## Effective hole mass, band gap and net spin moment per atom of crystals that contain oxygen

The table below lists effective hole mass, band gap and net spin moment per atom for 6 crystals that contain oxygen. All values were calculated with PBEsol in VASP 6.6.1.

```
crystal	structure	hole mass (mₑ)	band gap (eV)	net moment per atom (μB)
Gd2Ti2O7	Fd-3m	1.280	2.73	1.273
Mn3ZnO7	R-3	4.726	0.90	0.818
YCrO3	Pnma	2.157	0.96	0.600
Sr3Mn2O8	R-3m	2.069	0.91	0.308
MgAl4CoO8	F-43m	4.003	0.84	0.214
Ni3SO6	R3	2.363	0.36	0.200
```

As a general tendency, the effective hole mass is smaller in crystals whose band gap is larger. Compare Mn3ZnO7 and Ni3SO6: the band gap is larger for Mn3ZnO7 (0.90 eV against 0.36 eV), while the effective hole mass of Mn3ZnO7 is larger (4.726 mₑ against 2.363 mₑ).